### Calculated minimum direct gap and formation energy of crystals of space group P6_3mc

This table collects calculated minimum direct gap and formation energy for 9 crystals of space group P6_3mc, obtained with LDA as implemented in VASP 6.6.1. Unlike the other columns, the mean atomic mass follows from the formula alone and was not calculated.

```
crystal  minimum direct gap (eV)  formation energy (eV/atom)  mean atomic mass (u)
SiGe3                       0.16                       0.014                 61.49
K5AuBiP                     0.46                      −0.423                 79.05
HfTiC2                      0.51                      −0.336                 62.59
MoTeS                       1.31                      −0.644                 85.20
MgZnSe2                     1.59                      −0.931                 61.91
WSeS                        1.77                      −0.804                 98.29
Mg2ZnO3                     2.13                      −2.570                 27.00
ZnS                         2.17                      −0.894                 48.72
AlGa2N3                     2.73                      −1.116                 34.74
```

Across the table, minimum direct gap and formation energy tend to move in opposite directions: where the minimum direct gap is larger, the formation energy is mostly lower. For HfTiC2 and K5AuBiP, the tendency is reversed. Although HfTiC2 has the larger minimum direct gap (0.51 eV against 0.46 eV), its formation energy of −0.336 eV/atom is higher than that of K5AuBiP, −0.423 eV/atom. A mean minimum direct gap of 1.96 eV holds for the 3 crystals that contain zinc, against 1.16 eV for all others.